### Computed mean nearest-neighbour distance, formation energy and density of crystals of space group P-3m1

The table lists 12 crystals of space group P-3m1. For each, it gives the mean nearest-neighbour distance, formation energy and density. The values were calculated with PET-OMAD-S in UPET 0.3.1.

| crystal | mean nearest-neighbour distance (Å) | formation energy (eV/atom) | density (g/cm³) |
|---|---|---|---|
| SrCd2Si2 | 2.752 | -0.0311 | 5.0 |
| In3Pt2 | 2.722 | -0.4752 | 12.3 |
| Cu2Sn3 | 2.698 | 0.0723 | 7.8 |
| CaBe2Sb2 | 2.613 | -0.3136 | 4.7 |
| Pt2Ge3 | 2.570 | -0.2551 | 11.5 |
| Cu2Pt | 2.536 | -0.0944 | 13.9 |
| Be2AlRh3 | 2.419 | -0.7763 | 8.6 |
| Zr2MoN3 | 2.216 | -1.4054 | 8.0 |
| Hf2MoN3 | 2.196 | -1.3886 | 12.6 |
| Ta5VC6 | 2.186 | -0.6476 | 13.4 |
| TaNb2N3 | 2.177 | -1.1607 | 10.8 |
| Ti2MoN3 | 2.102 | -1.4052 | 6.8 |

We saw a tendency in the table. Where the formation energy was higher, the mean nearest-neighbour distance was mostly larger too. The tendency failed for Cu2Pt and In3Pt2. Cu2Pt had a higher formation energy (-0.0944 eV/atom against -0.4752 eV/atom). But its mean nearest-neighbour distance of 2.536 Å was smaller than the 2.722 Å of In3Pt2. Another case went against the trend. We compared TaNb2N3 with Zr2MoN3. The formation energy was higher for TaNb2N3 (-1.1607 eV/atom against -1.4054 eV/atom). The mean nearest-neighbour distance of TaNb2N3 was smaller than that of Zr2MoN3, though (2.177 Å against 2.216 Å). We followed one group downward: Ti2MoN3 -1.4052 eV/atom, Zr2MoN3 -1.4054 eV/atom, Hf2MoN3 -1.3886 eV/atom. The formation energy changed direction along the way.